Data set: effective hole mass, volume per atom, density and band gap of crystals that contain silicon

The data set covers 12 crystals that contain silicon. Their effective hole mass, volume per atom, density and band gap are computed values, from r2SCAN+rVV10 calculations run in the unnamed code.

| crystal | hole mass (mₑ) | volume per atom (Å³) | density (g/cm³) | band gap (eV) |
|---|---|---|---|---|
| SiPbN2 (P3m1) | 0.458 | 15.154 | 7.21 | 1.220 |
| SiSnPb2P4 (I-4) | 0.491 | 24.422 | 5.82 | 0.297 |
| Ti2SiSnO8 (Cmm2) | 1.708 | 10.059 | 5.10 | 2.081 |
| Si3GeO8 (Cmmm) | 1.250 | 8.114 | 4.86 | 4.955 |
| HfSi5C6 (P3m1) | 0.746 | 11.160 | 4.85 | 1.294 |
| Si3Ge3N8 (Cc) | 1.466 | 11.303 | 4.35 | 4.083 |
| CaCdSi2O6 (C2/c) | 2.207 | 12.034 | 4.20 | 4.268 |
| PdSiS3 (C2/m) | 1.377 | 20.728 | 3.70 | 1.333 |
| Si2SnO6 (C222) | 1.893 | 15.982 | 3.13 | 3.957 |
| Al2Si2TeS (P2/m) | 0.428 | 24.398 | 3.06 | 1.267 |
| MgSiAsP (I2_12_12_1) | 0.309 | 21.909 | 3.00 | 1.482 |
| SiS2 (P2_1/c) | 1.398 | 22.871 | 2.23 | 3.365 |

There is a broad tendency for a larger band gap to go with a larger effective hole mass. Si3GeO8 and Ti2SiSnO8 go against this tendency. The band gap of Si3GeO8 is larger (4.955 eV compared with 2.081 eV), but its effective hole mass, at 1.250 mₑ, is smaller than the 1.708 mₑ of Ti2SiSnO8. MgSiAsP and SiSnPb2P4 also run against the trend. At 1.482 eV, the band gap of MgSiAsP is larger than that of SiSnPb2P4, which is 0.297 eV. Even so, MgSiAsP has the smaller effective hole mass: 0.309 mₑ, compared with 0.491 mₑ for SiSnPb2P4. At 2.207 mₑ, the effective hole mass of CaCdSi2O6 is the largest in the table, whereas that of MgSiAsP, at 0.309 mₑ, is the smallest. Splitting the table, the 4 crystals that contain oxygen average 1.764 mₑ in effective hole mass, and the remainder 0.834 mₑ.

The calculations say nothing about whether all of these crystals can be made. Some have only ever been proposed in theory.